Below are substitution energy, distance to the site's neighbours and change in volume per atom of 10 point defects in crystals that contain zinc. We calculated them with GPAW at the PBE level.

```
crystal     crystal structure                      defect  substitution energy (eV)  mean distance to neighbours (Å)  change in volume (%)
MgZnSe2                  R-3m  Ga-doped, cell of 28 atoms                       0.2                           2.7048                   0.7
ZrZnP                   P-62m   S-doped, cell of 27 atoms                       0.7                           2.7275                   0.5
Zn5Te3Se2                 R3m  Al-doped, cell of 30 atoms                       1.0                           2.6786                   1.5
Zn6TeS5                    Cm  In-doped, cell of 24 atoms                       1.3                           2.6606                   3.7
Zn2AlCuSe4              I-42m  Cd-doped, cell of 32 atoms                       1.4                           2.6258                   1.5
Li4Zn4As3P              P-43m  Si-doped, cell of 48 atoms                       1.5                           2.5204                   0.3
ZnBeSe2                 I-42d  In-doped, cell of 32 atoms                       1.7                           2.7220                   2.6
ZnCdSeS                  Pmm2  Ag-doped, cell of 32 atoms                       1.7                           2.5762                  -0.7
MgZnGe2O6                  R3  Cd-doped, cell of 40 atoms                       3.9                           2.2702                   2.3
Mg3ZnO4                 Pm-3m   N-doped, cell of 32 atoms                       6.0                           2.1431                   0.7
```

The substitution energy and the distance to the site's neighbours tend to move in opposite directions. An example against the trend: In-doped ZnBeSe2 has a substitution energy of 1.7 eV, In-doped Zn6TeS5 one of 1.3 eV. The distance to the site's neighbours of In-doped ZnBeSe2 is 2.7220 Å, which is larger than 2.6606 Å for In-doped Zn6TeS5.

The substitution energy ranges from 0.2 eV for Ga-doped MgZnSe2 to 6.0 eV for N-doped Mg3ZnO4. The mean substitution energy is 3.4 eV for the 3 crystals that contain magnesium. It is 1.3 eV for all other entries.